### Survey of maximum shift of a host atom and maximum gap near the Fermi level in lithium interstitials

This table brings together the maximum shift of a host atom and maximum gap near the Fermi level of 11 lithium interstitials. The numbers come from calculations with PBEsol in GPAW 26.7.0.

| crystal | crystal structure | defect | max. shift of a host atom (Å) | max. gap near the Fermi level (eV) |
|---|---|---|---|---|
| BP | zinc blende | Li interstitial, cell of 55 atoms | 0.1 | 1.11 |
| AlGa2As3 | Imm2 | Li interstitial, −1% biaxial strain in the (001) plane, cell of 31 atoms | 0.1 | 0.92 |
| GaAs | zinc blende | Li interstitial, cell of 33 atoms | 0.1 | 0.39 |
| Al3AsP2 | Imm2 | Li interstitial, cell of 31 atoms | 0.1 | 1.28 |
| GeC | zinc blende | Li interstitial, cell of 33 atoms | 0.1 | 1.44 |
| SiC | I-4m2 | Li interstitial, +1% biaxial strain in the (001) plane, cell of 33 atoms | 0.1 | 1.06 |
| Al2AsP | P-4m2 | Li interstitial, cell of 65 atoms | 0.2 | 1.11 |
| Zn3SeS2 | P3m1 | Li interstitial, cell of 37 atoms | 0.2 | 1.32 |
| GeSeS | I2_12_12_1 | Li interstitial, cell of 37 atoms | 0.2 | 1.32 |
| Al2GaInSe6 | R3 | Li interstitial, cell of 31 atoms | 0.3 | 0.28 |
| BaGa4Se7 | Pc | Li interstitial, cell of 25 atoms | 1.1 | 1.28 |

- We see no clear connection between the maximum shift of a host atom and the maximum gap near the Fermi level across these crystals.
- For the 4 entries that contain gallium, the mean maximum gap near the Fermi level comes to 0.72 eV, while the remaining crystals average 1.23 eV.
- Among these crystals, the Li interstitial in GeC has the largest maximum gap near the Fermi level, at 1.44 eV, while the Li interstitial in Al2GaInSe6 has the smallest maximum gap near the Fermi level, at 0.28 eV.